The table lists the change in volume per atom and density of states near the Fermi level of 15 point defects in crystals that contain platinum, calculated with PBEsol in the unnamed code.

```
crystal    crystal structure                                             defect  change in volume (%)  DOS within 0.4 eV of the Fermi level (states/eV per atom)
PtIrSi2               P2_1/m                         In-doped, cell of 32 atoms                   1.8                                                       0.18
Pt                       fcc                          Y-doped, cell of 36 atoms                   1.3                                                       1.37
MnPt3             Cu3Au type                         Sn-doped, cell of 32 atoms                   1.2                                                       0.67
Pt3Sn4                  R-3m                                           6.25% Pb                   0.7                                                       0.34
Ti2VPt               Heusler                         Ag-doped, cell of 32 atoms                   0.7                                                       1.02
Zn3Pt3Ge2                 Pm                         Al-doped, cell of 32 atoms                   0.3                                                       0.33
AlPt                   P2_13                                           12.5% Mn                   0.1                                                       0.31
PtTeSe                    Cm                         Sb-doped, cell of 27 atoms                   0.0                                                       0.34
AlCuPt2               P4/mmm                         Zn-doped, cell of 32 atoms                   0.0                                                       0.24
ScInPdPt               F-43m                         Cd-doped, cell of 32 atoms                  -0.2                                                       0.49
Nb3Pt                  Pm-3n                          W-doped, cell of 32 atoms                  -0.4                                                       1.09
PtMo3                  Pm-3n                         Ni-doped, cell of 32 atoms                  -0.9                                                       0.99
PdPt4                   C2/m  8.33% Ni, +0.5% biaxial strain in the (001) plane                  -1.2                                                       1.49
PdPtSiGe                  Pm                         Fe-doped, cell of 32 atoms                  -1.6                                                       0.27
Pt2Sn3              P6_3/mmc                                           16.7% Ga                  -3.6                                                       0.31
```

For In-doped PtIrSi2, a change in volume per atom of 1.8 % is obtained, the largest in the table. The smallest, -3.6 %, is obtained for Pt2Sn3 with 16.7% Ga. A clear connection between the change in volume per atom and the density of states near the Fermi level is not apparent in these data.